The table below lists the work function and density of states near the Fermi level of 8 films that contain gallium, all calculated with LDA in VASP. The structures themselves were not relaxed in these calculations. That step had been done earlier with PBEsol.

| crystal | crystal structure | film | work function (eV) | DOS within 0.2 eV of the Fermi level (states/eV per atom) |
|---|---|---|---|---|
| Al2GaCo3(110) | P4/mmm | 8.0 Å | 5.1 | 0.772 |
| GaSb(100) | I-4m2 | 8.2 Å | 4.7 | 0.396 |
| Al6Ga(100) | C2/m | 14.1 Å | 4.2 | 0.428 |
| Al2GaAs3(001) | Immm | 22.4 Å | 4.9 | 0.476 |
| GaRu3(0001) | P6_3/mmc | 10.8 Å | 5.1 | 1.313 |
| AlGa2Fe4(001) | – | 10 Å, Ga at the surface | 4.3 | 0.788 |
| TiGa3(100) | I4/mmm | 7.5 Å | 4.6 | 0.743 |
| Zr3Ga2(100) | P4/mbm | 14.5 Å | 3.9 | 1.218 |

In this set, the density of states near the Fermi level does not follow the work function in any obvious way. No crystal in the table exceeds the density of states near the Fermi level of GaRu3(0001), at 1.313 states/eV per atom, and none falls below that of GaSb(100), at 0.396 states/eV per atom.